The following table brings together 14 crystals that contain yttrium, with effective hole mass and band gap for each, as calculated with PBE in the program VASP 6.6.1.

```
crystal            hole mass (mₑ)  band gap (eV)
Y5GaN6 (P-6m2)              0.293          0.883
YSc2AlN4 (Cmme)             0.365          0.399
YAl3N4 (Pm-3m)              0.407          1.377
Y2ScInN4 (R3m)              0.439          0.873
Y4Sc2GaInN8 (Pm)            0.584          0.757
YGa2InN4 (Cm)               0.590          0.577
Y2CdS4 (I-42d)              0.904          1.810
Y4Br3ClO4 (I4mm)            1.028          4.681
LuY2ClO4 (P4/mmm)           1.165          1.538
La2YGaO6 (R-3)              1.305          4.291
La4Y2O9 (C2/m)              1.663          3.915
Y2Sc2ZrHfO10 (Cm)           1.768          4.546
YNbO4 (Pmc2_1)              2.325          2.898
YNbO4 (I-4m2)               2.829          1.864
```

There is a general trend linking the two properties. Crystals whose band gap is larger mostly have an effective hole mass that is larger too. Y4Br3ClO4 and YNbO4 (I-4m2) go against the tendency: Y4Br3ClO4 has the larger band gap of the two (4.681 eV against 1.864 eV), while its effective hole mass is smaller (1.028 mₑ against 2.829 mₑ). Also at odds with the trend are Y5GaN6 and YGa2InN4. The band gap of Y5GaN6 is larger (0.883 eV against 0.577 eV for YGa2InN4), and yet YGa2InN4 shows an effective hole mass of 0.590 mₑ while that of Y5GaN6 is 0.293 mₑ, so it is Y5GaN6 whose effective hole mass is smaller. The 7 crystals in the table that contain oxygen have a mean effective hole mass of 1.726 mₑ, compared with 0.512 mₑ for the rest. The largest effective hole mass in the table belongs to YNbO4 (I-4m2), at 2.829 mₑ, while Y5GaN6 sits at the other end with 0.293 mₑ.